A table of crystals that contain oxygen with their formation energy, maximum atomic spin moment and band gap on the k-point mesh

We calculated the formation energy, maximum atomic spin moment and band gap on the k-point mesh for 10 crystals that contain oxygen with PBE+U in VASP 6.6.1. The results are given in the table. Zero stands for any gap under 0.1 eV. The mean atomic mass in the table was not a result of the calculations but followed directly from the formula.

| crystal | formation energy (eV/atom) | mean atomic mass (u) | max. spin moment of an atom (μB) | gap on the k-point mesh (eV) |
|---|---|---|---|---|
| CrCdO3 (Pnma) | -1.750 | 42 | 2.12 | 0.80 |
| Fe2Co2Ru2O9 (P-3c1) | -1.433 | 38 | 4.22 | 0.00 |
| TiCr2O6 (P4_2/mnm) | -2.482 | 28 | 2.39 | 0.00 |
| V3AuO8 (P2_1/m) | -1.980 | 40 | 0.00 | 0.49 |
| GdOF (Fddd) | -4.123 | 64 | 6.84 | 4.64 |
| Na2Ti7Cr2O19 (C2/m) | -3.030 | 26 | 2.21 | 0.86 |
| LiMnMo2O8 (C2/c) | -2.089 | 32 | 3.87 | 0.71 |
| BaLaCrO4 (Cmcm) | -3.103 | 56 | 2.88 | 2.57 |
| MnNiPt2O6 (Pbam) | -1.154 | 60 | 3.68 | 0.00 |
| Eu3Ta2CoO9 (P-3m1) | -3.157 | 68 | 6.73 | 1.17 |

In this set, the formation energy ranged from -4.123 eV/atom for GdOF to -1.154 eV/atom for MnNiPt2O6. The table showed a tendency for the band gap on the k-point mesh to be smaller in crystals whose formation energy was higher. One exception was CrCdO3. Its formation energy of -1.750 eV/atom was higher than the -2.482 eV/atom of TiCr2O6, but its band gap on the k-point mesh of 0.80 eV was larger than the 0.00 eV of TiCr2O6.